Below are 6 crystals of two elements, each with its electronic permittivity and band gap as calculated with PBEsol+D3(BJ) in Quantum ESPRESSO. The crystal structures come from a prior relaxation with PBE.

```
crystal,structure,electronic relative permittivity,band gap (eV)
SiO2,rutile,3.511,5.0
MgS,rock salt,5.539,2.7
SrS,rock salt,4.748,2.4
MgSe,rock salt,6.746,1.7
AlAs,zinc blende,9.775,1.4
BAs,zinc blende,9.967,1.1
```

Where the electronic permittivity is higher, the band gap is mostly smaller. MgS departs from this tendency: its electronic permittivity is higher than that of SrS (5.539 against 4.748), yet its band gap is larger (2.7 eV against 2.4 eV). BAs has the highest electronic permittivity in the table, at 9.967, and SiO2 the lowest, at 3.511.